Longitudinal speed of sound, elastic constant C13 and elastic constant C44 of crystals of space group P4/nmm

This table covers 10 crystals of space group P4/nmm. Listed are longitudinal speed of sound, elastic constant C13 and elastic constant C44, calculated at the PET-OMat-S level with UPET. The mean atomic mass needs no calculation. It is fixed by the formula.

<table>
<tr><th>crystal</th><th>longitudinal speed of sound (km/s)</th><th>mean atomic mass (u)</th><th>C13 (GPa)</th><th>C44 (GPa)</th></tr>
<tr><td>AlFe2Co4Ge</td><td>6.118</td><td>55.9</td><td>158</td><td>122.21</td></tr>
<tr><td>InFe2Co4Ge</td><td>5.325</td><td>66.9</td><td>154</td><td>99.93</td></tr>
<tr><td>MgAgSb</td><td>3.560</td><td>84.6</td><td>44</td><td>14.20</td></tr>
<tr><td>LaAgSb2</td><td>3.655</td><td>122.6</td><td>39</td><td>32.85</td></tr>
<tr><td>SrTiBePb2</td><td>3.257</td><td>111.8</td><td>33</td><td>26.36</td></tr>
<tr><td>LiScCoH5</td><td>5.862</td><td>14.5</td><td>22</td><td>26.71</td></tr>
<tr><td>KMgP</td><td>5.248</td><td>31.5</td><td>17</td><td>15.31</td></tr>
<tr><td>KMgAs</td><td>4.224</td><td>46.1</td><td>15</td><td>13.49</td></tr>
<tr><td>KMgSb</td><td>3.592</td><td>61.7</td><td>13</td><td>11.03</td></tr>
<tr><td>KMgBi</td><td>2.836</td><td>90.8</td><td>11</td><td>9.85</td></tr>
</table>

In most pairs of crystals, the one with the higher elastic constant C13 also has the higher elastic constant C44. Compare MgAgSb and LiScCoH5: MgAgSb has the higher elastic constant C13 (44 GPa, 22 GPa), yet its elastic constant C44 of 14.20 GPa is lower than that of LiScCoH5, 26.71 GPa. Mean elastic constant C44 is 82.95 GPa for the 3 crystals that contain cobalt and 17.58 GPa for the rest.